**Density of states near the Fermi level and work function of films with (100) faces that contain oxygen**

This entry collects density of states near the Fermi level and work function of 12 films with (100) faces that contain oxygen. We calculated everything with r2SCAN, using VASP 6.6.1. The structures used here were relaxed with PBE first.

```
crystal,crystal structure,film,DOS within 0.2 eV of the Fermi level (states/eV per atom),work function (eV)
Nb3W3S2O10(100),–,"11 Å, S at the surface",0.501,5.04
RhIrO4(100),Cmmm,12.8 Å,0.648,6.57
Li2NiAuO4(100),I-4m2,6.5 Å,0.305,4.92
Nb3W3Se2O10(100),–,"11 Å, Se at the surface",0.508,4.69
NbWO4(100),Cmmm,14.1 Å,0.515,4.76
IrWO4(100),Cmmm,13.2 Å,0.451,5.93
IrO2(100),rutile,6.8 Å,0.790,6.52
LaCuSbO(100),P4/nmm,4.1 Å,0.737,4.54
La2BiO2(100),I4/mmm,4.1 Å,0.410,3.64
TiWO4(100),I-4m2,3.9 Å,0.469,4.10
TiNbO4(100),Cmmm,13.4 Å,0.455,4.78
CsO2(100),I4/mmm,8.9 Å,2.166,3.71
```

Sorting by work function leaves the density of states near the Fermi level column without any clear trend. The work function of RhIrO4(100) is largest in the table at 6.57 eV, while that of La2BiO2(100) is smallest at 3.64 eV.